# Calculated defect formation energy and outward shift of the neighbours of point defects in crystals that contain aluminium

Below are defect formation energy and outward shift of the neighbours for 16 point defects in crystals that contain aluminium, as obtained from calculations with PET-OMat-S in UPET 0.3.1.

| crystal | crystal structure | defect | defect formation energy (eV) | mean outward shift of neighbours (Å) |
|---|---|---|---|---|
| Zr5Al2C3 | R-3m | Al-on-Zr antisite (site 1 of 3), cell of 30 atoms | 3.701 | −0.032 |
| Al2Au | antifluorite | Al vacancy, cell of 23 atoms | 0.795 | 0.041 |
| Al6GaP7 | Cm | Al vacancy (site 5 of 6), cell of 41 atoms | 5.203 | −0.098 |
| AlN | wurtzite | N-on-Al antisite, cell of 36 atoms | 12.305 | 0.045 |
| Sc4AlN5 | C2/m | Sc vacancy (site 1 of 2), cell of 29 atoms | 8.861 | 0.128 |
| TiNbAlC | P-3m1 | Ti vacancy, cell of 31 atoms | 5.078 | 0.087 |
| Sc2AlGaN4 | P4/mmm | Al-on-Sc antisite, cell of 32 atoms | 1.254 | −0.083 |
| GaAl3N4 | P3m1 | Al vacancy (site 2 of 3), cell of 31 atoms | 8.948 | 0.216 |
| Ga3AlN4 | P3m1 | N vacancy (site 2 of 4), +3% biaxial strain in the (0001) plane, cell of 31 atoms | 2.892 | −0.016 |
| Al3InN4 | P3m1 | N vacancy (site 1 of 8), cell of 47 atoms | 3.595 | −0.014 |
| Al2O3 | R-3 | Al vacancy (site 3 of 3), cell of 39 atoms | 10.832 | 0.125 |
| Al8CdCu3 | Cmmm | Al vacancy (next to 6 Al, 1 Cd and 3 Cu), cell of 23 atoms | 0.774 | −0.221 |
| AlIn2SbAs2 | Imm2 | As-on-Sb antisite, cell of 30 atoms | −0.456 | −0.140 |
| MnAlCu2 | Heusler | Cu-on-Mn antisite, cell of 32 atoms | 0.108 | −0.017 |
| ScAl2GaO6 | R3 | Sc vacancy, cell of 39 atoms | 12.270 | 0.162 |
| TiAlNi6 | P4/mmm | Ti vacancy, cell of 31 atoms | 4.243 | −0.047 |

The outward shift of the neighbours ranges from −0.221 Å for the Al vacancy in Al8CdCu3 to 0.216 Å for the Al vacancy in GaAl3N4. Where the defect formation energy is higher, the outward shift of the neighbours is usually larger too. Compared with the Al vacancy in Al2Au, the Al vacancy in Al6GaP7 has a higher defect formation energy (5.203 eV against 0.795 eV) but a smaller outward shift of the neighbours (−0.098 Å against 0.041 Å), contrary to the tendency. Each defect is neutral, and the reference for its energy is the pure elements with which atoms are exchanged.